This table holds calculated electronic permittivity and maximum zone-centre phonon frequency without LO shift for 11 crystals that contain carbon. The calculations used PBE and were run in Quantum ESPRESSO. Mean atomic masses are given from the formula and are not calculation results.

| crystal | electronic relative permittivity | mean atomic mass (u) | max. phonon at Γ, no LO shift (cm⁻¹) |
|---|---|---|---|
| LiC (Immm) | 3.3 | 9.48 | 1896.49 |
| CaC2 (I4/mmm) | 4.0 | 21.37 | 1875.30 |
| Rb2PdC2 (P-3m1) | 5.0 | 60.28 | 1827.00 |
| Cs2PtC2 (P-3m1) | 6.8 | 96.98 | 1793.55 |
| ZnCO3 (R-3c) | 3.4 | 25.08 | 1369.90 |
| CdCO3 (R-3c) | 3.4 | 34.48 | 1353.64 |
| Si3SnC4 (P3m1) | 7.8 | 31.38 | 880.18 |
| GeSiC2 (P-4m2) | 7.6 | 31.18 | 764.53 |
| Al2CS (R3m) | 7.0 | 24.51 | 723.75 |
| SiSnC2 (P-4m2) | 8.6 | 42.70 | 691.29 |
| GeC (zinc blende) | 8.0 | 42.32 | 646.53 |

Of all crystals listed, SiSnC2 has the highest electronic permittivity (8.6) and LiC the lowest (3.3). In most cases, the crystal with the higher electronic permittivity has the lower maximum zone-centre phonon frequency without LO shift.

Rb2PdC2 and CdCO3 go against this tendency. Rb2PdC2 has the higher electronic permittivity of the two (5.0 against 3.4). Yet its maximum zone-centre phonon frequency without LO shift is higher: 1827.00 cm⁻¹ against 1353.64 cm⁻¹. Splitting the table, the 3 crystals that contain silicon average 8.0 in electronic permittivity. The others average 5.1.